This table gives elastic constant C12, longitudinal speed of sound, elastic constant C44 and Young's modulus for 9 crystals of space group I4/mmm that contain fluorine. The values are not measured. They were calculated with PET-MAD-S 1.6, using UPET.

```
crystal     C12 (GPa)  longitudinal speed of sound (km/s)  C44 (GPa)  Young's modulus (GPa)
SrCa2F6            63                               6.122         34                    104
Na2MgF4            23                               6.218         27                     88
K2MgF4             27                               5.741         22                     78
Cd2PbF6            89                               4.358         21                     78
K2Na3F5            35                               5.200         17                     59
Rb2MgF4            29                               4.464         16                     64
K2AgF4             21                               4.302         15                     42
Zn3Br4F2           28                               3.712          9                     39
Zn2CdBr4F2         24                               3.637          8                     41
```

Crystals with a higher Young's modulus mostly have a higher elastic constant C44 as well. This is a tendency, not a strict rule. The tendency does not hold for Rb2MgF4 and K2Na3F5. For Rb2MgF4, the Young's modulus is 64 GPa and the elastic constant C44 is 16 GPa. For K2Na3F5, they are 59 GPa and 17 GPa. So Rb2MgF4 has the higher Young's modulus but the lower elastic constant C44.